### Computed band gap, lattice parameter b and lattice parameter c of crystals of space group Cmmm that contain nitrogen

Here are band gap, lattice parameter b and lattice parameter c for 6 crystals of space group Cmmm that contain nitrogen. The calculations used r2SCAN+rVV10 and were carried out in VASP.

| crystal | band gap (eV) | b (Å) | c (Å) |
|---|---|---|---|
| Sc2InBN4 | 0.244 | 9.42 | 2.91 |
| Sc3InN4 | 1.149 | 9.11 | 3.22 |
| Sc2GaInN4 | 0.979 | 9.06 | 3.14 |
| Sc3GaN4 | 0.878 | 8.97 | 3.14 |
| Sc2AlInN4 | 1.315 | 8.91 | 3.12 |
| Sc3AlN4 | 0.637 | 8.83 | 3.11 |

Sorting by band gap gives no clear order in lattice parameter b. The series Sc3AlN4 8.83 Å, Sc3GaN4 8.97 Å, Sc3InN4 9.11 Å replaces one element by the next one down its group. Each step raises the lattice parameter b.